Crystals of four elements: mean nearest-neighbour distance, formation energy and density

Below are mean nearest-neighbour distance, formation energy and density of 17 crystals of four elements, all computed with PBEsol in VASP.

<table>
<tr><th>crystal</th><th>mean nearest-neighbour distance (Å)</th><th>formation energy (eV/atom)</th><th>density (g/cm³)</th></tr>
<tr><td>Mg10TeSe8S (Cm)</td><td>2.554</td><td>−1.19</td><td>3.254</td></tr>
<tr><td>Al4InAs3P2 (R3m)</td><td>2.435</td><td>−0.40</td><td>3.700</td></tr>
<tr><td>KNaAgI3 (Pmm2)</td><td>3.025</td><td>−1.08</td><td>4.009</td></tr>
<tr><td>RbLaSn2S6 (P4/mmm)</td><td>2.687</td><td>−0.90</td><td>4.418</td></tr>
<tr><td>In2B2SbP3 (Fmm2)</td><td>2.168</td><td>0.15</td><td>5.059</td></tr>
<tr><td>Ti4Cr2CN (P-3m1)</td><td>2.231</td><td>−0.54</td><td>5.417</td></tr>
<tr><td>CrGe2Se2S (Immm)</td><td>2.606</td><td>−0.22</td><td>5.505</td></tr>
<tr><td>ZrSiGe2O8 (C2/m)</td><td>1.849</td><td>−2.39</td><td>5.564</td></tr>
<tr><td>Ga2InBiP2 (P3m1)</td><td>2.434</td><td>−0.12</td><td>5.715</td></tr>
<tr><td>MgZnSn2O6 (Pm)</td><td>2.035</td><td>−1.75</td><td>5.951</td></tr>
<tr><td>Y2AlGa2N5 (R-3m)</td><td>2.198</td><td>−0.95</td><td>6.178</td></tr>
<tr><td>AlGa3In2Sb6 (C222)</td><td>2.833</td><td>0.01</td><td>6.856</td></tr>
<tr><td>ZnCu2PbO4 (P-3m1)</td><td>1.888</td><td>−0.72</td><td>6.877</td></tr>
<tr><td>SrZrPd2Sb2 (R3m)</td><td>2.714</td><td>−0.87</td><td>7.423</td></tr>
<tr><td>InCo3SnS2 (R-3m)</td><td>2.283</td><td>−0.46</td><td>7.489</td></tr>
<tr><td>VAl2Fe4W (P4/mmm)</td><td>2.470</td><td>−0.36</td><td>9.096</td></tr>
<tr><td>HfNiSiGe (Pmn2_1)</td><td>2.435</td><td>−0.51</td><td>9.575</td></tr>
</table>

No clear link between density and formation energy appears here. Density ranges from 3.254 g/cm³ for Mg10TeSe8S to 9.575 g/cm³ for HfNiSiGe. With almost equal densities, 5.505 g/cm³ and 5.564 g/cm³, CrGe2Se2S and ZrSiGe2O8 still differ clearly in formation energy: −0.22 eV/atom against −2.39 eV/atom.